This section collects minimum optical phonon frequency, electronic permittivity and minimum direct gap for 9 crystals that contain oxygen. The values are results of PBE calculations carried out with VASP.

```
crystal    structure  min. optical phonon at Γ (cm⁻¹)  electronic relative permittivity  minimum direct gap (eV)
LuSc2AlO6         R3                            152.1                               4.4                      4.5
Sr2TaGaO6       I4/m                            -26.0                               4.5                      4.1
BaCaZr2O6       Imm2                            -62.2                               4.8                      3.7
SrHf2PbO6       P4mm                            -66.1                               5.2                      3.5
ZrSi3O8         C2/m                            -86.7                               4.1                      3.0
Li2MoSnO6         R3                            149.7                               5.8                      2.4
K3Cr2AgO8      P-3m1                             14.2                               3.6                      2.3
CaTi2SnO6       Amm2                            105.2                               5.4                      1.8
NbGaO4          Cmmm                            -68.5                               5.6                      1.6
```

Of all entries, ZrSi3O8 shows the lowest minimum optical phonon frequency, -86.7 cm⁻¹, and LuSc2AlO6 the highest, 152.1 cm⁻¹. For these crystals, knowing the minimum direct gap says little about the minimum optical phonon frequency.

The phonon frequencies below include a sign convention that is worth keeping in mind. An imaginary frequency is written as a negative number, and it shows that the structure is not stable in this form.